# Table of density and lattice parameter a for crystals with the cubic Laves structure

We calculate the density and lattice parameter a of 11 crystals with the cubic Laves structure with PBE, using VASP, and collect the results in the table below.

```
crystal  density (g/cm³)   a (Å)
Zn2W               12.44   6.952
PtF2               11.42   6.472
KZr2                4.02   9.014
Ca2Ti               2.22   9.154
Tl2Cl               7.39   9.276
BBi2                7.65   9.062
Cd2H                5.48   8.182
TiHg2              11.65   8.000
Hf2Nb              11.69   7.999
Cu2Pt              13.64   6.794
CsRb2               1.67  13.428
```

Sort the table by lattice parameter a, and the density mostly decreases along it. Compare Zn2W and PtF2: the lattice parameter a is 6.952 Å for Zn2W and 6.472 Å for PtF2, while the density is 12.44 g/cm³ and 11.42 g/cm³. So Zn2W has the larger lattice parameter a but a higher density. Compare Ca2Ti with BBi2. Their lattice parameters a almost match, at 9.154 Å and 9.062 Å, while their densities differ clearly, at 2.22 g/cm³ and 7.65 g/cm³.